**Density of states near the Fermi level, substitution energy and change in volume per atom across niobium-doped crystals**

For 10 niobium-doped crystals, the density of states near the Fermi level, substitution energy and change in volume per atom given below were calculated at the PBEsol level using the unnamed plane-wave code.

```
crystal,crystal structure,defect,DOS within 0.4 eV of the Fermi level (states/eV per atom),substitution energy (eV),change in volume (%)
IrO2,P4_2/mnm,"Nb-doped, cell of 24 atoms",0.4,-5.201,1.7
VO2,Pnma,"Nb-doped, cell of 24 atoms",0.5,-0.708,3.2
TiVGe4,F222,"Nb-doped, cell of 36 atoms",0.4,-0.560,1.0
VIr3,Cu3Au type,"Nb-doped, cell of 32 atoms",0.6,-0.362,0.9
HfPt3,P6_3/mmc,"Nb-doped, cell of 32 atoms",0.3,2.104,-0.3
ScInCu,P6_3/mmc,"Nb-doped, cell of 36 atoms",0.6,1.182,-0.9
V5Mo,P-3m1,"Nb-doped, cell of 36 atoms",1.4,0.279,1.0
Ta4Ru3W,I4/mmm,"Nb-doped, cell of 32 atoms",0.9,0.209,0.0
ZrHf2C2,R-3m,"Nb-doped, cell of 35 atoms",0.5,0.335,-1.0
TaCo3,Cu3Au type,"Nb-doped, cell of 32 atoms",1.1,0.280,0.0
```

As a rule, though not without exception, the crystals with a larger change in volume per atom show a lower substitution energy. Nb-doped HfPt3 and Nb-doped ZrHf2C2 run against this tendency. The change in volume per atom of Nb-doped HfPt3 is larger (-0.3 % against -1.0 %), yet its substitution energy is higher (2.104 eV against 0.335 eV). In terms of change in volume per atom, Nb-doped VO2 (3.2 %) and Nb-doped ZrHf2C2 (-1.0 %) mark the two ends of the range. The 4 crystals that contain vanadium have a mean change in volume per atom of 1.5 %, compared with -0.1 % for the rest. The defects considered are neutral. Their energies are given for exchange of atoms with the pure elements.